For 11 crystals of space group C2/m, the volume per atom and transverse speed of sound were calculated with PET-MAD-S 1.6. The program used was UPET. The table below shows the results.

```
crystal,volume per atom (Å³),transverse speed of sound (km/s)
Cd5PbTe6,29.23,1.73
Y6AlInN8,13.59,3.94
HfTa4C5,11.33,3.20
Zr2TiSnS8,22.98,2.76
Mg2CdC3N6,11.63,3.36
Cs2LiGaH4F2,16.72,1.77
In2BiSbTe4,33.17,1.52
Li3Os4Si3,12.13,2.67
Hf3Ti2N5,10.87,3.61
Mg2TaN3,10.40,4.50
Sr3CdF8,15.34,2.44
```

When the crystals are compared by transverse speed of sound, those with a higher transverse speed of sound mostly have a smaller volume per atom. Compare Y6AlInN8 and HfTa4C5. Y6AlInN8 has the higher transverse speed of sound, 3.94 km/s against 3.20 km/s. Its volume per atom, however, is larger: 13.59 Å³ against 11.33 Å³. The transverse speed of sound is highest for Mg2TaN3, at 4.50 km/s, and lowest for In2BiSbTe4, at 1.52 km/s.

Some of these crystals exist only on paper. Calculations like these do not show which of them can be made.